# Densities of crystals of space group P1

Here we give the densities of 17 crystals of space group P1. The values come from PBE calculations in VASP 6.6.1. Note one point about the mean atomic mass. It is taken from the formula, not calculated.

| crystal | mean atomic mass (u) | density (g/cm³) |
|---|---|---|
| Mg2CdSe3 | 66 | 3.949 |
| Mg3Be | 20 | 1.826 |
| BaAlH6 | 21 | 2.388 |
| BeSn2S3 | 57 | 3.379 |
| GaHgS | 101 | 6.768 |
| Mg3ZnS4 | 33 | 3.142 |
| TiAl | 37 | 3.757 |
| Cd2HgS3 | 87 | 5.460 |
| Rb2Pt | 122 | 4.072 |
| GaN | 42 | 5.601 |
| GaIn2P3 | 65 | 4.426 |
| In5Bi7Te5Se7 | 134 | 7.086 |
| Al5GaAs6 | 55 | 3.834 |
| ZnBe3Se | 34 | 4.083 |
| Si2Sn | 58 | 4.144 |
| TaPb | 194 | 13.880 |
| NaLaMnMoO6 | 41 | 4.565 |

As a rule, the density is higher where the mean atomic mass is higher. The rule does not always hold. Compare Rb2Pt and GaN: mean atomic mass 122 u and 42 u, density 4.072 g/cm³ and 5.601 g/cm³. Here the crystal with the higher mean atomic mass has the lower density, against the trend. Density equals mean atomic mass divided by volume per atom. For Rb2Pt the mean atomic mass is larger than for GaN. But the volume per atom is larger too, 49.8 Å³ against 12.4 Å³. The volume wins, and Rb2Pt is less dense. Compare Mg2CdSe3 with NaLaMnMoO6 as well. Their mean atomic masses are 66 u and 41 u, so the mean atomic mass of Mg2CdSe3 is higher. Their densities are 3.949 g/cm³ and 4.565 g/cm³. The density of Mg2CdSe3 is thus lower, which again goes against the trend. The atoms of Mg2CdSe3 are heavier, yet Mg2CdSe3 is less dense than NaLaMnMoO6. The reason is that they take up more room. The volume per atom is 27.9 Å³ for Mg2CdSe3 and 14.9 Å³ for NaLaMnMoO6. Density is mean atomic mass divided by volume per atom, so the larger volume outweighs the higher mass.